The bulk modulus, mean nearest-neighbour distance and Young's modulus of crystals of space group P2/m

We collect here the bulk modulus, mean nearest-neighbour distance and Young's modulus of 7 crystals of space group P2/m. MACE-MPA-0 calculations in MACE 0.3.16 provide every value.

| crystal | bulk modulus (GPa) | mean nearest-neighbour distance (Å) | Young's modulus (GPa) |
|---|---|---|---|
| Pb8TeSe6S | 43.06 | 3.1019 | 55.26 |
| In4Co7Au | 136.72 | 2.5794 | 123.90 |
| Al8CoNi4Cu | 140.82 | 2.4372 | 198.97 |
| Al2CuRh | 144.47 | 2.5608 | 151.01 |
| Y6ScAlN8 | 164.69 | 2.3592 | 255.21 |
| HfGeSn2O8 | 187.24 | 2.0141 | 245.02 |
| ZrNb2MoN4 | 332.65 | 2.2210 | 354.82 |

On the whole, the Young's modulus grows with the bulk modulus: where the bulk modulus is higher, the Young's modulus is mostly higher too. Compare Al2CuRh with Al8CoNi4Cu: the bulk modulus of Al2CuRh, 144.47 GPa, exceeds that of Al8CoNi4Cu, 140.82 GPa, yet the Young's modulus of Al2CuRh, 151.01 GPa, is lower than the 198.97 GPa of Al8CoNi4Cu.